### Calculated work function and density of states near the Fermi level for films with (110) faces

I ran PBE calculations in VASP for 12 films with (110) faces, and the table collects the resulting work function and density of states near the Fermi level.

```
crystal         crystal structure                     film  work function (eV)  DOS within 0.2 eV of the Fermi level (states/eV per atom)
VB(110)                         –    8 Å, V at the surface                4.33                                                       0.77
AlCo(110)                       –   8 Å, Al at the surface                4.85                                                       0.72
TiNbGe4(110)                 F222                    6.6 Å                4.33                                                       0.57
Ir(110)                       fcc                    5.5 Å                5.02                                                       1.85
RuSi(110)               CsCl type                    6.2 Å                4.86                                                       0.55
Ta5Al4Ni6(110)                  –  11 Å, Al at the surface                4.15                                                       0.76
AgPb(110)                       –  13 Å, Ag at the surface                3.91                                                       0.41
InTe(110)               rock salt                   20.0 Å                4.33                                                       0.52
Ta2VC3(110)                     –   10 Å, V at the surface                4.40                                                       0.44
MnAl2Ni(110)               P4/mmm                    4.0 Å                4.52                                                       0.80
V3W2(110)                       –   11 Å, W at the surface                5.02                                                       1.09
HfSi2(110)                      –  11 Å, Hf at the surface                3.21                                                       0.39
```

Of all the crystals in the table, Ir(110) has the highest density of states near the Fermi level, 1.85 states/eV per atom. The lowest density of states near the Fermi level, 0.39 states/eV per atom, belongs to HfSi2(110). I see a general tendency for the work function to be larger when the density of states near the Fermi level is higher. It is a tendency, not a law. VB(110) and RuSi(110) break the pattern. With 0.77 states/eV per atom, VB(110) has the higher density of states near the Fermi level (against 0.55 states/eV per atom for RuSi(110)), while its work function of 4.33 eV is smaller than the 4.86 eV of RuSi(110). A further case is Ta5Al4Ni6(110) compared with Ta2VC3(110). Here Ta5Al4Ni6(110) has the higher density of states near the Fermi level (0.76 states/eV per atom, against 0.44 states/eV per atom for Ta2VC3(110)), and still its work function of 4.15 eV is smaller than the 4.40 eV I obtained for Ta2VC3(110).